Data set on crystals of space group P-6m2, with volume per atom, density and formation energy

Listed are 9 crystals of space group P-6m2 with their volume per atom, density and formation energy, as calculated in VASP with rev-vdW-DF2.

| crystal | volume per atom (Å³) | density (g/cm³) | formation energy (eV/atom) |
|---|---|---|---|
| PtTeS | 21.444 | 9.157 | 0.00 |
| CdPbTe2 | 41.705 | 5.722 | −0.14 |
| Na4NCl | 19.587 | 1.998 | −0.34 |
| CdPbSeS | 33.110 | 5.399 | −0.37 |
| WAsF | 15.800 | 9.731 | −0.39 |
| CuAgSi4N6 | 10.877 | 4.679 | −0.58 |
| NbTeSe | 24.226 | 6.842 | −0.63 |
| ScInAsI | 32.157 | 4.668 | −0.67 |
| ReWS4 | 17.836 | 7.732 | −0.67 |

In this set, density and volume per atom appeared unrelated. For each crystal, the mean atomic mass in u was divided by the volume per atom in Å³. Multiplying the result by 1.6605 converted it to a density in g/cm³. At the top of the range in density stood WAsF with 9.731 g/cm³, and at the bottom Na4NCl with 1.998 g/cm³.